Notes on elastic constant C33, shear modulus, elastic constant C13 and band gap of crystals of space group P-4m2

I used CP2K 2026.2 with PBE to calculate the elastic constant C33, shear modulus, elastic constant C13 and band gap of the 12 crystals of space group P-4m2 in this table.

```
crystal     C33 (GPa)  shear modulus (GPa)  C13 (GPa)  band gap (eV)
B2SbP           250.4                112.5      60.64            0.6
Si3C            242.9                 83.9      81.82            0.0
Ge3C            162.8                 61.5      52.47            0.0
ZrTiPd2Sn2      171.4                 49.8      88.53            0.5
GaInP2          104.3                 38.9      48.62            0.7
ZrHfO4          266.5                 38.7      56.88            4.3
Ge3Sn            84.4                 33.3      34.25            0.0
Co2NCl          222.6                 27.8      67.02            0.0
AlTlSb2          55.0                 19.4      28.37            0.0
RbScZnN2         83.2                 18.0      14.09            0.8
RbScCdN2         71.5                 17.5      10.14            0.4
Cd2TeSe          50.1                 13.6      34.29            0.4
```

On the whole, the elastic constant C33 is higher where the elastic constant C13 is higher. ZrTiPd2Sn2 and ZrHfO4 go against this. ZrTiPd2Sn2 has the higher elastic constant C13 of the two, 88.53 GPa compared with 56.88 GPa, but its elastic constant C33, 171.4 GPa, is lower than the 266.5 GPa of ZrHfO4. Cd2TeSe and RbScZnN2 also go against the trend: Cd2TeSe has the higher elastic constant C13 (34.29 GPa against 14.09 GPa), yet its elastic constant C33 is lower, 50.1 GPa against 83.2 GPa for RbScZnN2. Taking only the 3 crystals that contain nitrogen, I get a mean elastic constant C13 of 30.42 GPa, against 53.99 GPa for all other entries.

The band gaps are PBE values, and these are usually smaller than measured ones.